**Density of states near the Fermi level and work function of films that contain tantalum: calculated values**

For 9 films that contain tantalum I computed the density of states near the Fermi level and work function with PBE in CP2K 2026.2. The table gives the results. The geometries used here had been relaxed with LDA in advance.

```
crystal         crystal structure   film  DOS within 0.2 eV of the Fermi level (states/eV per atom)  work function (eV)
TaNbAsP(100)                 Imm2  5.0 Å                                                      0.786               4.652
TiTaAl4(010)                 Amm2  3.9 Å                                                      0.666               4.361
Ta2NbC3(10-10)              P-3m1  5.4 Å                                                      0.348               4.354
TaNbN2(11-20)               P-6m2  8.8 Å                                                      0.472               4.327
TaMoN2(10-10)               P-3m1  9.9 Å                                                      0.386               4.274
Ta2Si(101)                 I4/mcm  7.7 Å                                                      0.770               4.147
TaW(100)                     Cmmm  6.4 Å                                                      1.501               3.975
TaNbC2(11-20)               P-6m2  4.5 Å                                                      0.581               3.959
TaNbWC3(110)                 I4mm  8.8 Å                                                      0.471               3.812
```

Knowing the work function of a crystal here says little about its density of states near the Fermi level. TaW(100) and TaNbC2(11-20) are almost equal in work function, at 3.975 eV and 3.959 eV. Their densities of states near the Fermi level, 1.501 states/eV per atom and 0.581 states/eV per atom, are clearly apart.